Table of minimum direct gaps for crystals that contain yttrium

Calculations with PBEsol in GPAW gave the minimum direct gaps shown here for 12 crystals that contain yttrium. The calculations used structures previously relaxed with PBE. The mean atomic mass derives from the composition alone and was not part of the calculations. The calculations say nothing about whether all of these crystals can be prepared. Some are purely hypothetical.

```
crystal            mean atomic mass (u)  minimum direct gap (eV)
YClO (P4/nmm)                     46.79                     5.10
YSc2AlO6 (R3)                     30.18                     4.43
La3YO6 (P3m1)                     60.16                     3.91
LuYAl2O6 (Pm)                     41.38                     3.65
La2YScO6 (P3m1)                   50.77                     3.59
LaYAl2O6 (P-3m1)                  37.78                     3.54
KYS2 (R-3m)                       48.03                     2.95
YAl4BN6 (P3m1)                    24.31                     2.65
Y2ScAl2N5 (C2/m)                  34.68                     1.44
YScAl2N4 (Pmm2)                   30.48                     0.88
YIn4N5 (I4/m)                     61.82                     0.62
Y2ScInN4 (I4/mmm)                 49.20                     0.46
```

Across the table, the minimum direct gap ranges from 0.46 eV for Y2ScInN4 to 5.10 eV for YClO. No clear relation between minimum direct gap and mean atomic mass is seen in this table. Mean minimum direct gap: 1.21 eV for the 5 crystals that contain nitrogen, 3.88 eV for the rest.